### Calculated work function and density of states near the Fermi level of films with (0001) faces

For 11 films with (0001) faces, the table lists work function and density of states near the Fermi level. These are calculated values, obtained with rSCAN in GPAW. I should mention that the crystal structures were relaxed beforehand with PBE, not with the method used here.

| crystal | crystal structure | film | work function (eV) | DOS within 0.2 eV of the Fermi level (states/eV per atom) |
|---|---|---|---|---|
| LiAg2(0001) | P-3m1 | 20.5 Å | 4.037 | 0.274 |
| Ga3Ni2(0001) | P-3m1 | 14.8 Å | 4.677 | 0.251 |
| FeCo2(0001) | CdI2 type | 18.5 Å | 5.157 | 0.872 |
| Mg3Au(0001) | P6_3/mmc | 17.1 Å | 3.383 | 0.326 |
| Cu(0001) | hcp | 6.4 Å | 4.921 | 0.339 |
| FeCoPt(0001) | – | 12 Å, Pt at the surface | 5.133 | 0.590 |
| NbCo3(0001) | P6_3/mmc | 6.2 Å | 5.093 | 1.652 |
| Co(0001) | hcp | 12.1 Å | 5.069 | 0.566 |
| TaGe2(0001) | P6_222 | 6.8 Å | 4.473 | 0.590 |
| Ag(0001) | hcp | 14.5 Å | 4.495 | 0.290 |
| Pt2Si3(0001) | P6_3/mmc | 12.1 Å | 4.441 | 0.287 |

- The table suggests that the density of states near the Fermi level tends to be higher in crystals whose work function is larger, at least as a rule.
- Ga3Ni2(0001) has a larger work function than Mg3Au(0001) (4.677 eV against 3.383 eV), but its density of states near the Fermi level, 0.251 states/eV per atom, is lower than that of Mg3Au(0001), 0.326 states/eV per atom.
- Cu(0001) is another exception: its work function is larger than that of TaGe2(0001) (4.921 eV against 4.473 eV), yet its density of states near the Fermi level is lower (0.339 states/eV per atom against 0.590 states/eV per atom).
- The work function is largest for FeCo2(0001), at 5.157 eV, and smallest for Mg3Au(0001), at 3.383 eV.
- Although FeCo2(0001) and NbCo3(0001) share nearly the same work function, 5.157 eV against 5.093 eV, the density of states near the Fermi level of FeCo2(0001) is 0.872 states/eV per atom and that of NbCo3(0001) is 1.652 states/eV per atom, a clear difference.